Calculated elastic constant C12, Debye temperature, effective electron mass and elastic constant C44 for crystals that contain sodium

Here we collect 10 crystals that contain sodium. For each, the elastic constant C12, Debye temperature, effective electron mass and elastic constant C44 were calculated with LDA, using VASP.

```
crystal       structure  C12 (GPa)  elastic Debye temperature (K)  electron mass (mₑ)  C44 (GPa)
NaTaO2         P6_3/mmc     120.95                            545                 1.3       90.4
Cs2NaBiF6         Fm-3m      25.80                            252                 1.3       18.2
Na2TaNbO6            R3      86.57                            521                 0.6       65.1
NaTlF4             R-3m      66.70                            298                 0.6       30.9
NaInF4             R-3m      75.74                            378                 0.5       37.3
NaNbSeS           P-6m2      50.55                            395                 0.5       43.9
Cs2NaAlF6         Fm-3m      44.41                            303                 0.4       32.1
NaLi2As         Heusler      24.46                            422                 0.3       36.9
NaTaSO2          P4/mmm      71.70                            524                 0.3       49.4
Na2Se      antifluorite      17.80                            277                 0.2       16.9
```

For the Debye temperature, the two extremes are NaTaO2, at 545 K, and Cs2NaBiF6, at 252 K. Crystals with a higher elastic constant C44 mostly have a higher Debye temperature as well, although this is a tendency rather than a strict rule. Compare Cs2NaBiF6 with Na2Se. Although the elastic constant C44 of Cs2NaBiF6 (18.2 GPa) is higher than that of Na2Se (16.9 GPa), the Debye temperature of Cs2NaBiF6 (252 K) is lower than that of Na2Se (277 K).